Below are calculated values of maximum zone-centre phonon frequency without LO shift and lattice parameter a for 6 crystals with the Heusler structure that contain germanium. The calculations used PBE in CP2K.

```
crystal  max. phonon at Γ, no LO shift (cm⁻¹)  a (Å)
PtWGe2                                 186.82   6.29
RuWGe2                                 200.64   6.20
IrWGe2                                 202.32   6.21
Co2PtGe                                206.36   5.95
Co2PdGe                                231.27   5.92
LiAg2Ge                                306.37   6.45
```

In this set, the lattice parameter a does not follow the maximum zone-centre phonon frequency without LO shift in any clear way.